### Mean nearest-neighbour distance, surface energy and electron affinity computed for films with (010) faces

This section treats 15 films with (010) faces. The table gives their mean nearest-neighbour distance, surface energy and electron affinity, each computed with r2SCAN+D3(BJ)-ATM in the unnamed plane-wave code.

| crystal | crystal structure | film | mean nearest-neighbour distance (Å) | surface energy (J/m²) | electron affinity (eV) |
|---|---|---|---|---|---|
| Nb2AsP(010) | Pc | 19.1 Å | 2.53 | 2.2 | 4.0 |
| AlGa3As2P2(010) | Cm | 9.8 Å | 2.36 | 1.0 | 4.3 |
| Ag2S3(010) | Fdd2 | 12.3 Å | 2.23 | 0.3 | 3.9 |
| SrCa4O5(010) | C2/m | 3.4 Å | 2.16 | 1.4 | 1.1 |
| Mg3Cd2O5(010) | Immm | 6.7 Å | 2.15 | 1.0 | 3.0 |
| Y2ScInN4(010) | C2/m | 6.7 Å | 2.14 | 2.3 | 2.6 |
| In2O3(010) | Pbcn | 5.5 Å | 2.08 | 1.6 | 5.4 |
| Na2LiRh3O6(010) | C2/m | 9.4 Å | 2.05 | 2.2 | 3.5 |
| Ga2O3(010) | Pbcn | 7.5 Å | 1.90 | 1.9 | 5.3 |
| ScIn2Cu3O6(010) | C2/m | 4.9 Å | 1.87 | 1.3 | 3.6 |
| TaNbO5(010) | P2_1/m | 3.8 Å | 1.84 | 0.8 | 3.8 |
| HfSiO4(010) | Cmmm | 6.5 Å | 1.81 | 1.3 | 4.9 |
| SiGeO4(010) | P2_1/c | 10.9 Å | 1.76 | 1.4 | 5.0 |
| NbVO5(010) | Cm | 9.2 Å | 1.73 | 0.8 | 4.9 |
| Al2SiGeO7(010) | Cm | 11.8 Å | 1.70 | 2.0 | 3.7 |

Among these crystals, Y2ScInN4(010) has the highest surface energy, 2.3 J/m², and Ag2S3(010) the lowest, 0.3 J/m². We find no clear connection between the electron affinity and the surface energy of these crystals.